**Crystals that contain indium: effective electron mass and band gap**

This file covers 12 crystals that contain indium. Their effective electron mass and band gap are results of calculations with vdW-DF in SIESTA 5.4.2, not measured values. Structural relaxation was carried out separately, with r2SCAN, before the properties were computed. Mean atomic masses are derived from the formulas and do not depend on the calculations.

```
crystal            electron mass (mₑ)  mean atomic mass (u)  band gap (eV)
AlGaIn3As4P (Cm)                 0.04                 77.18          0.379
AlGa2In2As4P (Cm)                0.05                 72.67          0.527
AlGa3InAs4P (Cm)                 0.06                 68.16          0.678
Ga2InAsP2 (Cm)                   0.07                 65.19          0.990
AlInO3 (R32)                     0.28                 37.96          2.748
GaInAg2O4 (C2/m)                 0.29                 58.03          0.601
ScInN2 (P4/nmm)                  0.34                 46.95          0.627
Sc3AlInN5 (Imm2)                 0.36                 34.67          0.911
Li2GaInO4 (C2/m)                 0.37                 32.80          3.091
ScInO3 (R32)                     0.37                 41.55          3.112
ScInO3 (R3c)                     0.42                 41.55          3.004
GaInCu2O4 (C2/m)                 0.43                 46.95          0.691
```

Values of the band gap lie between 0.379 eV, for AlGaIn3As4P, and 3.112 eV, for ScInO3 (R32). Across the table, the band gap mostly falls as the mean atomic mass rises, though not in every case. Ga2InAsP2 and ScInN2 run against the tendency: with a mean atomic mass of 65.19 u against 46.95 u, Ga2InAsP2 has the higher mean atomic mass, whereas its band gap, 0.990 eV against 0.627 eV, is larger. Averaged over the 6 crystals that contain oxygen, the band gap is 2.208 eV, while the remaining crystals average 0.685 eV.